# Crystals of space group P4/mmm that contain silicon: minimum optical phonon frequency, elastic constant C44 and volume per atom

We have now calculated the minimum optical phonon frequency, elastic constant C44 and volume per atom for 6 crystals of space group P4/mmm that contain silicon, using PET-OMat-S in UPET, and the results are collected in the table.

```
crystal     min. optical phonon at Γ (cm⁻¹)  C44 (GPa)  volume per atom (Å³)
PdIrSi2                                  44        6.4                13.901
TiTaSi2                                 -71       12.0                16.831
TaNbSi2                                 -76       14.9                17.209
Ta3Si5                                  -64       49.8                15.257
ZrNiSi2                                 -82       63.6                14.560
CoNi2RuSi8                              145       64.2                13.653
```

Where the minimum optical phonon frequency is higher, the volume per atom is usually smaller. The trend does not hold for TiTaSi2 compared with ZrNiSi2. With -71 cm⁻¹ against -82 cm⁻¹, TiTaSi2 has the higher minimum optical phonon frequency, but its volume per atom of 16.831 Å³ is larger than that of ZrNiSi2, which is 14.560 Å³. The 3 crystals that contain tantalum have a mean volume per atom of 16.432 Å³, compared with 14.038 Å³ for the rest.

In the table above, a negative frequency stands for an imaginary one. Any imaginary frequency means the structure is not stable in this form.